**A table of shear modulus and elastic constant C44 for crystals of two elements**

For this exercise we take 7 crystals of two elements and tabulate their shear modulus and elastic constant C44, values that were calculated with PBE+D3(BJ) using SIESTA.

| crystal | shear modulus (GPa) | C44 (GPa) |
|---|---|---|
| AlSb (zinc blende) | 30 | 39.16 |
| GaP (zinc blende) | 55 | 70.31 |
| CdTe (zinc blende) | 11 | 16.28 |
| MgTe (zinc blende) | 11 | 15.72 |
| ZnTe (zinc blende) | 23 | 30.88 |
| ZnSe (wurtzite) | 25 | 23.09 |
| LiBr (rock salt) | 24 | 22.67 |

There is a general tendency for the elastic constant C44 to be higher in crystals whose shear modulus is higher, even if not every pair follows it. A case that runs against it is ZnSe, whose shear modulus of 25 GPa exceeds the 23 GPa of ZnTe, while its elastic constant C44 of 23.09 GPa is lower than the value for ZnTe, 30.88 GPa. The 3 crystals that contain tellurium have a mean shear modulus of 15 GPa, while the others average 34 GPa.